### Table of minimum direct gap and electron affinity for sheets that contain zirconium

Minimum direct gap and electron affinity of 10 sheets that contain zirconium, from PBE0@PBE calculations in GPAW. Crystal structures relaxed with PBE+D3(BJ) before these calculations.

```
crystal,form,minimum direct gap (eV),electron affinity (eV)
Zr3Se2S4,2 layers,2.43,4.58
ZrS2,2 layers,3.48,4.60
ZrMo2O8,single layer,5.84,4.62
Zr2Se3S,single layer,2.05,4.52
ZrHfSeS3,single layer,2.44,4.46
ZrHf2S6,2 layers,2.87,4.57
ZrHfSe4,2 layers,1.79,4.49
ZrHf3Se4S4,single layer,2.21,4.34
Zr3HfSe8,single layer,1.92,4.42
ZrHfS4,2 layers,2.67,4.58
```

Electron affinity is largest for ZrMo2O8 (4.62 eV) and smallest for ZrHf3Se4S4 (4.34 eV). Mostly, a crystal with a larger minimum direct gap also has a larger electron affinity. Against the trend, ZrHf3Se4S4 has a larger minimum direct gap than ZrHfSe4, 2.21 eV against 1.79 eV, while its electron affinity of 4.34 eV is smaller than the 4.49 eV of ZrHfSe4. 6 crystals contain selenium. Their mean electron affinity is 4.47 eV, that of the others 4.59 eV.